Crystals of space group R3c compared by band gaps

We calculated the band gaps of 10 crystals of space group R3c with HSE06, running the calculations in VASP. The table gathers the results. Before these calculations, the crystal structures had been relaxed with a different method, PBE. One column needs no calculation at all: the mean atomic mass comes straight from the formula.

| crystal | band gap (eV) | mean atomic mass (u) |
|---|---|---|
| KAgBr3 | 0.000 | 77.3 |
| AlGaO3 | 5.416 | 28.9 |
| LiMgH3 | 5.125 | 6.9 |
| CrAlO3 | 4.604 | 25.4 |
| LaScO3 | 5.943 | 46.4 |
| GaInS3 | 1.081 | 56.1 |
| NaNbO3 | 4.227 | 32.8 |
| TiZnO3 | 4.458 | 32.2 |
| ScBiO3 | 4.219 | 60.4 |
| AlInO3 | 3.869 | 38.0 |

- A crystal with a larger band gap will, more often than not, have a lower mean atomic mass.
- The trend breaks for LaScO3 and CrAlO3: LaScO3 has a larger band gap (5.943 eV, against 4.604 eV for CrAlO3), but the mean atomic mass of LaScO3 is higher, at 46.4 u against 25.4 u.
- The largest band gap belongs to LaScO3 (5.943 eV), the smallest to KAgBr3 (0.000 eV).
- If we take only the crystals that contain oxygen, there are 7 of them, and their mean band gap is 4.677 eV. The remaining ones come to 2.069 eV.